Calculated values: effective electron mass and minimum direct gap of crystals that contain bromine

The following 7 crystals that contain bromine are shown with effective electron mass and minimum direct gap. The calculations used LDA and were run in FLEUR. The structures were not relaxed with the method used here. They were relaxed with rev-vdW-DF2 first. Unlike the other values, the mean atomic mass follows directly from the formula.

```
crystal,electron mass (mₑ),mean atomic mass (u),minimum direct gap (eV)
CdPbBr4 (P2/m),0.643,106.5,2.79
CdPb2Br6 (P3m1),0.391,111.8,2.07
CdGe2Br6 (P-3m1),0.324,81.9,2.10
SnPbBr4 (P2/m),0.373,107.6,1.97
PbBr2 (R-3m),0.417,122.3,2.31
SnPbBr4 (C2/m),0.405,107.6,2.00
Ca3SnBr8 (P3m1),0.479,73.2,2.37
```

Most pairs of crystals follow one pattern. The one with the larger minimum direct gap also has the larger effective electron mass. CdGe2Br6 and SnPbBr4 (C2/m) go against this. The minimum direct gap of CdGe2Br6 is larger, 2.10 eV against 2.00 eV. Yet its effective electron mass is smaller, 0.324 mₑ against 0.405 mₑ. At 0.643 mₑ, the effective electron mass of CdPbBr4 is the largest here. The effective electron mass of CdGe2Br6, 0.324 mₑ, is the smallest.